The table below lists the surface energy, work function and mean nearest-neighbour distance of 9 films with (11-20) faces, calculated with PBEsol in Quantum ESPRESSO 7.5.

```
crystal           crystal structure    film  surface energy (J/m²)  work function (eV)  mean nearest-neighbour distance (Å)
TaNbC2(11-20)                  R-3m   4.7 Å                    3.6                 4.2                                 2.16
RuMo(11-20)                 WC type   5.5 Å                    3.0                 4.4                                 2.57
Ni(11-20)                       hcp   4.9 Å                    2.7                 4.6                                 2.37
LaRu3SiSb(11-20)              P-6m2   8.6 Å                    1.7                 4.0                                 2.57
Nb2CN(11-20)                   P3m1   8.1 Å                    1.7                 3.9                                 2.00
TiAs(11-20)               NiAs type   3.6 Å                    1.1                 4.8                                 2.48
CaSi2(11-20)              CdI2 type  11.6 Å                    0.9                 4.0                                 2.60
CrTe(11-20)               NiAs type   6.0 Å                    0.7                 4.3                                 2.70
Li5Mg(11-20)                  P-6m2   4.6 Å                    0.6                 3.0                                 2.96
```

Ordering the crystals by surface energy shows that the mean nearest-neighbour distance mostly runs the other way. Those with a higher surface energy usually have a smaller mean nearest-neighbour distance. The trend does not hold for all pairs. The surface energy of RuMo(11-20) is higher than that of Nb2CN(11-20) (3.0 J/m² against 1.7 J/m²), but its mean nearest-neighbour distance is larger (2.57 Å against 2.00 Å). The largest mean nearest-neighbour distance in the table belongs to Li5Mg(11-20) (2.96 Å), whereas the smallest mean nearest-neighbour distance is found for Nb2CN(11-20) (2.00 Å).